Density of states near the Fermi level and defect formation energy of point defects in crystals that contain silicon

This page collects density of states near the Fermi level and defect formation energy for 8 point defects in crystals that contain silicon. All values come from PBE calculations in the unnamed code.

```
crystal,crystal structure,defect,DOS within 0.4 eV of the Fermi level (states/eV per atom),defect formation energy (eV)
V5Si3,P6_3/mcm,"V vacancy (15-fold site), cell of 31 atoms",0.814,2.387
Si3Ge3Sn2C2,P1,"Si vacancy (site 2 of 3), cell of 29 atoms",0.239,2.515
LaIrSi3,I4mm,"Ir vacancy, cell of 24 atoms",0.353,3.639
Pt2Si3,P6_3/mmc,"Si-on-Pt antisite, cell of 30 atoms",0.302,2.866
Ti3MoSi8,Imm2,"Ti vacancy (site 2 of 2), cell of 35 atoms",0.390,2.139
NiPdSi2,P2_1/m,"Ni-on-Si antisite (6-fold site), cell of 32 atoms",0.391,1.435
HfTi7Si8,Pm,"Si vacancy (site 1 of 8), cell of 31 atoms",0.540,2.626
Ni5Pt3Si8,Cm,"Si vacancy (site 2 of 6), cell of 31 atoms",0.308,1.571
```

For defect formation energy, the values run between 1.435 eV for the Ni-on-Si antisite in NiPdSi2 and 3.639 eV for the Ir vacancy in LaIrSi3. The defect formation energy does not follow the density of states near the Fermi level in any clear way here.

All defects here carry no charge. We take their energies for atoms exchanged with the pure elements.